Maximum zone-centre phonon frequency without LO shift, elastic constant C11, Poisson's ratio and shear modulus in crystals of space group P3m1, calculated values

PET-MAD-S 1.6 calculations in UPET supply the maximum zone-centre phonon frequency without LO shift, elastic constant C11, Poisson's ratio and shear modulus for the 10 crystals of space group P3m1 of this table.

```
crystal      max. phonon at Γ, no LO shift (cm⁻¹)  C11 (GPa)  Poisson's ratio  shear modulus (GPa)
Mg2Zn2TeSe3                                330.42         76           0.3156                   20
Ga2InSb3                                   212.01         81           0.2658                   25
Mg2Zn4Se3S3                                388.61         98           0.3151                   26
Zn2BeS3                                    606.66        139           0.2799                   41
NbVN2                                      625.39        275           0.4202                   38
MgZn2Cd3S6                                 400.42         88           0.3541                   20
YAlN2                                      742.28        198           0.3606                   43
Zn3Hg3Se2S4                                319.33         83           0.3480                   20
MgZrN2                                     661.12        318           0.3080                   72
Ca2BiCl                                    233.48         37           0.4103                    5
```

MgZrN2 has the highest elastic constant C11 in the table (318 GPa). The lowest belongs to Ca2BiCl (37 GPa). Crystals with a higher shear modulus tend to have a higher elastic constant C11, though not in every case. One exception is Ga2InSb3. It has a higher shear modulus than MgZn2Cd3S6, 25 GPa against 20 GPa, but a lower elastic constant C11, 81 GPa against 88 GPa. For the 3 crystals that contain nitrogen, the mean elastic constant C11 comes to 264 GPa. For the others it comes to 86 GPa.